# Minimum direct gap, minimum optical phonon frequency and volume per atom for a set of crystals of four elements

Listed here are 8 crystals of four elements together with their minimum direct gap, minimum optical phonon frequency and volume per atom, each calculated with HSE06 in the unnamed code.

```
crystal             minimum direct gap (eV)  min. optical phonon at Γ (cm⁻¹)  volume per atom (Å³)
LiScRhSb (F-43m)                       1.52                              160                16.249
LiLuRhSb (F-43m)                       1.24                              143                17.367
LiYRhSb (F-43m)                        1.34                              134                17.906
AlGa4InN6 (Cmmm)                       2.71                              129                 9.755
BaCaTi2O6 (Pmm2)                       3.98                              −48                12.187
BaTi2PbO6 (Pmm2)                       3.41                              −66                12.719
Ba2NbGaO6 (P4/mmm)                     2.56                             −110                13.174
Ba2HfTiO6 (P4/mmm)                     3.45                             −304                13.603
```

The highest minimum optical phonon frequency in the table belongs to LiScRhSb, at 160 cm⁻¹. The lowest belongs to Ba2HfTiO6, at −304 cm⁻¹. A higher minimum optical phonon frequency generally goes together with a smaller minimum direct gap in this table. Comparing BaCaTi2O6 with Ba2NbGaO6 gives a counterexample. The minimum optical phonon frequency is higher for BaCaTi2O6 (−48 cm⁻¹ against −110 cm⁻¹), while the minimum direct gap is larger (3.98 eV against 2.56 eV). The mean minimum optical phonon frequency is −132 cm⁻¹ among the 4 crystals that contain oxygen and 142 cm⁻¹ among those that do not. Any negative frequency in the phonon table corresponds to an imaginary frequency and signals that the structure, as currently arranged, is not stable.